The table below gives the calculated Fermi velocity and mean nearest-neighbour distance of 10 crystals of space group R3m, obtained with r2SCAN in VASP 6.6.1. The mean atomic mass follows from the formula alone and needs no calculation.

```
crystal  mean Fermi velocity (×10⁵ m/s)  mean atomic mass (u)  mean nearest-neighbour distance (Å)
CrCdTe2                             3.7                 104.9                                 2.75
TlAuP2                              6.1                 115.8                                 2.45
ZrTiC                               3.2                  50.4                                 2.18
ZrTiGe                              2.3                  70.6                                 2.56
YNbCS                               3.2                  56.5                                 2.39
AgAuSeS                             4.7                 104.0                                 2.43
ZrTiSi                              2.5                  55.7                                 2.53
BaZrPI                              1.7                  96.6                                 2.88
HfTaSiC                             4.2                  99.9                                 2.34
TaWSiC                              4.3                 101.2                                 2.27
```

Crystals with a higher Fermi velocity tend to have a higher mean atomic mass as well. One exception is ZrTiC, whose Fermi velocity of 3.2 ×10⁵ m/s is higher than the 1.7 ×10⁵ m/s of BaZrPI, whilst its mean atomic mass, 50.4 u, is lower than 96.6 u.